**Computed values of density of states near the Fermi level and work function: films that contain rhenium**

The table lists density of states near the Fermi level and work function for 11 films that contain rhenium, calculated with PBE in Quantum ESPRESSO 7.5.

| crystal | crystal structure | film | DOS within 0.2 eV of the Fermi level (states/eV per atom) | work function (eV) |
|---|---|---|---|---|
| NbReSi4(100) | C2/m | 7.9 Å | 0.576 | 4.8 |
| Pt2Rh3Re5(110) | – | 10 Å, Pt at the surface | 1.189 | 5.1 |
| HfTiRe2(010) | – | 9 Å, Hf at the surface | 1.074 | 4.4 |
| Co2Rh3Re5(110) | – | 10 Å, Co at the surface | 1.292 | 4.7 |
| TiAlRe2(010) | – | 9 Å, Al at the surface | 0.728 | 4.6 |
| RuRe(10-10) | P-3m1 | 9.5 Å | 0.899 | 4.7 |
| RhRe(110) | P4/mmm | 9.5 Å | 1.248 | 4.9 |
| TiNbRe2(010) | – | 9 Å, Nb at the surface | 0.794 | 4.8 |
| Nb2ReMo2(100) | – | 13 Å, Re at the surface | 0.732 | 4.5 |
| ReW4(100) | C2/m | 12.9 Å | 0.777 | 4.4 |
| Ta2ReW2Mo(010) | – | 14 Å, Re at the surface | 0.587 | 4.7 |

- Of all entries, Co2Rh3Re5(110) has the highest density of states near the Fermi level, 1.292 states/eV per atom, and NbReSi4(100) the lowest density of states near the Fermi level, 0.576 states/eV per atom.
- The data give no consistent trend of work function with density of states near the Fermi level.
- Averaged over the 3 crystals that contain rhodium, the density of states near the Fermi level is 1.243 states/eV per atom. Over the others it is 0.771 states/eV per atom.